### Formation energy and mean nearest-neighbour distance: calculated values for crystals that contain tungsten

The table lists the formation energy and mean nearest-neighbour distance of 10 crystals that contain tungsten, calculated with PBEsol in GPAW 26.7.0. No calculation is involved in the mean atomic mass, which follows from the composition given by the formula.

<table>
<tr><th>crystal</th><th>structure</th><th>formation energy (eV/atom)</th><th>mean atomic mass (u)</th><th>mean nearest-neighbour distance (Å)</th></tr>
<tr><td>Re3WB8</td><td>Imm2</td><td>-0.4380</td><td>69.1</td><td>1.944</td></tr>
<tr><td>Cr2WB3</td><td>C2/m</td><td>-0.4935</td><td>53.4</td><td>1.978</td></tr>
<tr><td>Ti2W2CN</td><td>I-4m2</td><td>-0.6039</td><td>81.6</td><td>2.031</td></tr>
<tr><td>TaW2N3</td><td>Amm2</td><td>-0.6360</td><td>98.4</td><td>2.188</td></tr>
<tr><td>Ta2WC3</td><td>Cmcm</td><td>-0.3837</td><td>97.0</td><td>2.197</td></tr>
<tr><td>NbWSiC</td><td>Pmm2</td><td>-0.1122</td><td>79.2</td><td>2.299</td></tr>
<tr><td>WTeS6</td><td>P4/mmm</td><td>0.4162</td><td>63.0</td><td>2.360</td></tr>
<tr><td>Ta2W2Si3Ge</td><td>Pmm2</td><td>-0.1751</td><td>110.8</td><td>2.567</td></tr>
<tr><td>MnW</td><td>P4/mmm</td><td>0.1107</td><td>119.4</td><td>2.576</td></tr>
<tr><td>RuW3Mo2</td><td>Amm2</td><td>0.1140</td><td>140.7</td><td>2.663</td></tr>
</table>

No crystal in the table exceeds the mean nearest-neighbour distance of RuW3Mo2, which is 2.663 Å, and none falls below that of Re3WB8, which is 1.944 Å. There is a general tendency for the formation energy to be higher where the mean nearest-neighbour distance is larger. The tendency does not hold for TaW2N3 and Re3WB8. The mean nearest-neighbour distance of TaW2N3, 2.188 Å, is larger than that of Re3WB8, 1.944 Å, but its formation energy, -0.6360 eV/atom, is lower than the -0.4380 eV/atom of Re3WB8.